Values of band gap, volume per atom and density for crystals with the spinel structure

We calculated the band gap, volume per atom and density of 13 crystals with the spinel structure with r2SCAN, using VASP, and collected the results in this table. The mean atomic mass column comes straight from the chemical formula, not from the calculations.

| crystal | band gap (eV) | mean atomic mass (u) | volume per atom (Å³) | density (g/cm³) |
|---|---|---|---|---|
| Li2MoO4 | 4.31 | 24.8 | 10.574 | 3.900 |
| Mg2GeO4 | 4.05 | 26.5 | 9.998 | 4.395 |
| Ag2MoO4 | 2.37 | 53.7 | 14.356 | 6.208 |
| In2CdS4 | 1.75 | 67.2 | 23.275 | 4.793 |
| ZnRh2O4 | 1.35 | 47.9 | 11.096 | 7.166 |
| Cr2CdS4 | 1.28 | 49.2 | 19.423 | 4.209 |
| ZnCu2O4 | 0.28 | 36.6 | 10.146 | 5.996 |
| LiNb2O4 | 0.00 | 36.7 | 11.382 | 5.351 |
| Cr2NiO4 | 0.00 | 32.4 | 10.189 | 5.277 |
| CoNi2S4 | 0.00 | 43.5 | 14.474 | 4.992 |
| LiTi2O4 | 0.00 | 23.8 | 10.584 | 3.736 |
| Ti2CoO4 | 0.00 | 31.2 | 10.809 | 4.799 |
| TiCu2O4 | 0.00 | 34.1 | 10.498 | 5.400 |

Among these, In2CdS4 has the largest volume per atom (23.275 Å³) and Mg2GeO4 has the smallest volume per atom (9.998 Å³). Crystals with a larger volume per atom tend to have a higher mean atomic mass as well. LiTi2O4 doesn't follow this tendency: its volume per atom is larger than that of ZnCu2O4 (10.584 Å³ against 10.146 Å³), yet its mean atomic mass is lower (23.8 u against 36.6 u). The mean volume per atom is 19.057 Å³ across the 3 crystals that contain sulfur, compared with 10.963 Å³ across the others.